The table lists the mean nearest-neighbour distance, formation energy and band gap of 13 crystals that contain lead, calculated with SCAN in VASP.

\begin{tabular}{lrrrr}
\hline
crystal & structure & mean nearest-neighbour distance (Å) & formation energy (eV/atom) & band gap (eV) \\
\hline
PbC3 & P-4m2 & 1.8489 & 1.630 & 0.00 \\
GePb4C3 & Amm2 & 2.3815 & 1.297 & 0.00 \\
GePb2C & P3m1 & 2.4631 & 0.999 & 0.00 \\
SiSnPbC & Pmn2\_1 & 2.3002 & 0.258 & 0.00 \\
GeSn2Pb & Pmm2 & 2.7489 & 0.100 & 0.00 \\
InAgPb2 & P-6m2 & 2.9030 & 0.073 & 0.00 \\
Ag2PbPBr & Cmmm & 2.5693 & 0.054 & 0.00 \\
MgPbAs2 & P3m1 & 2.6218 & -0.198 & 0.00 \\
NbPbAsO6 & P312 & 1.9436 & -1.931 & 1.52 \\
Al2SnPbO6 & P4/mmm & 1.9870 & -2.126 & 0.00 \\
Ta2PbBi2O9 & I4/mmm & 2.1035 & -2.234 & 2.07 \\
PbTiO3 & cubic perovskite & 2.1295 & -2.589 & 2.02 \\
Mg4SiPbO8 & F-43m & 1.8858 & -2.590 & 2.27 \\
\hline
\end{tabular}

PbC3 shows the highest formation energy of the set, 1.630 eV/atom, and Mg4SiPbO8 the lowest, -2.590 eV/atom. Crystals with a higher formation energy tend to have a smaller band gap. Compare NbPbAsO6 and Al2SnPbO6. The formation energy is higher for NbPbAsO6 (-1.931 eV/atom) than for Al2SnPbO6 (-2.126 eV/atom), while the band gap is larger for NbPbAsO6 (1.52 eV) than for Al2SnPbO6 (0.00 eV).